The following table covers 11 films with (110) faces that contain tellurium. It shows their calculated band gap, electron affinity and ionisation energy, obtained with PBE in VASP. The crystal structures were relaxed beforehand with PBEsol, a different method from the one used for these values.

| crystal | crystal structure | film | band gap (eV) | electron affinity (eV) | ionisation energy (eV) |
|---|---|---|---|---|---|
| HgTe(110) | zinc blende | 14.0 Å | 0.3 | 4.48 | 4.792 |
| ZnTe(110) | zinc blende | 17.2 Å | 1.6 | 3.44 | 5.085 |
| SrPbTe2(110) | – | 9 Å, Pb at the surface | 0.8 | 4.20 | 5.009 |
| BaSrTe2(110) | – | 9 Å, Ba at the surface | 1.5 | 2.37 | 3.900 |
| Pb5Te4Se(110) | I4/mmm | 12.8 Å | 0.9 | 3.57 | 4.507 |
| SrZnTe2(110) | – | 9 Å, Zn at the surface | 0.2 | 5.47 | 5.667 |
| CdTe(110) | zinc blende | 11.4 Å | 1.3 | 3.88 | 5.223 |
| GaAgTe2(110) | I-42d | 8.9 Å | 1.2 | 3.88 | 5.119 |
| CaTe(110) | – | 9 Å, Ca at the surface | 1.6 | 2.83 | 4.411 |
| SrTe(110) | rock salt | 7.0 Å | 1.0 | 2.76 | 3.758 |
| PbTe(110) | rock salt | 11.5 Å | 0.3 | 4.20 | 4.474 |

Most crystals with a larger band gap have a smaller electron affinity. This is a tendency, not a strict rule. Not every pair fits. Compare ZnTe(110) (band gap 1.6 eV, electron affinity 3.44 eV) with SrTe(110) (band gap 1.0 eV, electron affinity 2.76 eV). The band gap is larger for ZnTe(110), and yet the electron affinity is larger.